# Silicon-doped crystals that contain phosphorus: change in volume per atom, maximum gap near the Fermi level and distance to the site's neighbours

The table below lists the change in volume per atom, maximum gap near the Fermi level and distance to the site's neighbours of 11 silicon-doped crystals that contain phosphorus, calculated with r2SCAN in the unnamed code.

| crystal | crystal structure | defect | change in volume (%) | max. gap near the Fermi level (eV) | mean distance to neighbours (Å) |
|---|---|---|---|---|---|
| Na3InP2O8 | C2/m | Si-doped, cell of 56 atoms | 0.647 | 3.67 | 1.626 |
| AlInB2P4 | Amm2 | Si-doped, cell of 32 atoms | -0.785 | 0.43 | 2.276 |
| In3AgP2Te2 | P-4m2 | Si-doped, cell of 32 atoms | 0.210 | 0.39 | 2.567 |
| Ga4SbAsP2 | Amm2 | Si-doped, cell of 32 atoms | -0.337 | 0.62 | 2.418 |
| Al2Ga2As3P | P-4m2 | Si-doped, +0.5% biaxial strain in the (001) plane, cell of 32 atoms | -0.686 | 1.52 | 2.389 |
| SrRuP2O8 | C2/m | Si-doped, cell of 36 atoms | 0.715 | 0.85 | 1.623 |
| Al4SbAs2P | P-42m | Si-doped, cell of 64 atoms | 0.384 | 0.92 | 2.451 |
| Al5As2P3 | I-4m2 | Si-doped, cell of 50 atoms | -0.637 | 1.79 | 2.371 |
| Al5GaAs2P4 | P3m1 | Si-doped, cell of 48 atoms | -0.452 | 1.57 | 2.359 |
| AlGa5P6 | C222 | Si-doped, cell of 24 atoms | 0.730 | 1.48 | 2.389 |
| Ba3BPO3 | P6_3/mmc | Si-doped, cell of 48 atoms | 0.422 | 1.37 | 3.489 |

In this table, the maximum gap near the Fermi level and the change in volume per atom show no clear relation. Splitting the table helps here: 3 crystals contain oxygen, with a mean change in volume per atom of 0.595 %, against -0.197 % for the others.